Listed here are the formation energy, mean nearest-neighbour distance and minimum direct gap of 10 crystals that contain antimony, each value calculated with r2SCAN+D4 in VASP.

```
crystal     structure  formation energy (eV/atom)  mean nearest-neighbour distance (Å)  minimum direct gap (eV)
Sb2O3           Fd-3m                     -1.4978                                 1.99                    3.668
Al5SbAs5P          Cm                     -0.4031                                 2.44                    0.998
AlGa3SbAs3       Amm2                     -0.3942                                 2.47                    0.699
Al4SbAs3         Amm2                     -0.4811                                 2.48                    1.132
Al2SbAs          P3m1                     -0.3668                                 2.51                    0.786
Al2GaInSb4      P-4m2                     -0.2105                                 2.68                    0.887
Sb2Se3           R-3m                     -0.2743                                 2.83                    0.201
Sb2TeSe2         R-3m                     -0.1958                                 2.88                    0.610
Sb2Te2Se         R-3m                     -0.2001                                 2.99                    0.207
BiSbTe3          R-3m                     -0.2013                                 3.06                    0.502
```

The minimum direct gap of Sb2O3, 3.668 eV, is the largest in the table, and that of Sb2Se3, 0.201 eV, is the smallest. Where the minimum direct gap is larger, the mean nearest-neighbour distance tends to be smaller. One deviation concerns Al2GaInSb4 and AlGa3SbAs3: with 0.887 eV against 0.699 eV, Al2GaInSb4 has the larger minimum direct gap, yet its mean nearest-neighbour distance, 2.68 Å, is larger than the 2.47 Å of AlGa3SbAs3. Separating out the 3 crystals that contain selenium gives a mean minimum direct gap of 0.339 eV for them and 1.239 eV for the rest.